Listed below are 10 crystals of space group Pmm2 with their volume per atom and density, as obtained from PBEsol calculations in GPAW. Unlike the other quantities, the mean atomic mass requires no calculation beyond the formula.

```
crystal        mean atomic mass (u)  volume per atom (Å³)  density (g/cm³)
RbNaLi2Cl6                    33.50                23.118             2.41
TaNbO5                        50.55                13.828             6.07
ZrTiNb2Si4                    54.66                15.654             5.80
Cu3SbS4                       55.08                19.284             4.74
TiWN2                         64.93                 9.692            11.12
ScGa2Mo                       70.09                16.747             6.95
Zn2CdHgP2Br2                  83.19                25.825             5.35
HfTiZn2Cd2Pd2                 99.35                16.582             9.95
AlIn3Sb4                     107.31                32.832             5.43
Hf5W3Si6Ge2                  109.86                16.570            11.01
```

Across the table, the density ranges from 2.41 g/cm³ for RbNaLi2Cl6 to 11.12 g/cm³ for TiWN2. Crystals with a larger volume per atom tend to have a lower density. Against the trend, ScGa2Mo, although its volume per atom (16.747 Å³) is larger than that of ZrTiNb2Si4 (15.654 Å³), has a density of 6.95 g/cm³, which is higher than the 5.80 g/cm³ of ZrTiNb2Si4. Although the atoms of ScGa2Mo occupy more volume than those of ZrTiNb2Si4, ScGa2Mo has the higher density, because its mean atomic mass of 70.09 u exceeds the 54.66 u of ZrTiNb2Si4. Volume per atom: 16.582 Å³ (HfTiZn2Cd2Pd2) against 13.828 Å³ (TaNbO5). Density: 9.95 g/cm³ (HfTiZn2Cd2Pd2) against 6.07 g/cm³ (TaNbO5). Here too the volume per atom of HfTiZn2Cd2Pd2 is larger and its density is higher, contrary to the tendency. For HfTiZn2Cd2Pd2 the mean atomic mass is 99.35 u, for TaNbO5 it is 50.55 u. This difference outweighs the larger volume per atom of HfTiZn2Cd2Pd2 and makes HfTiZn2Cd2Pd2 the denser crystal.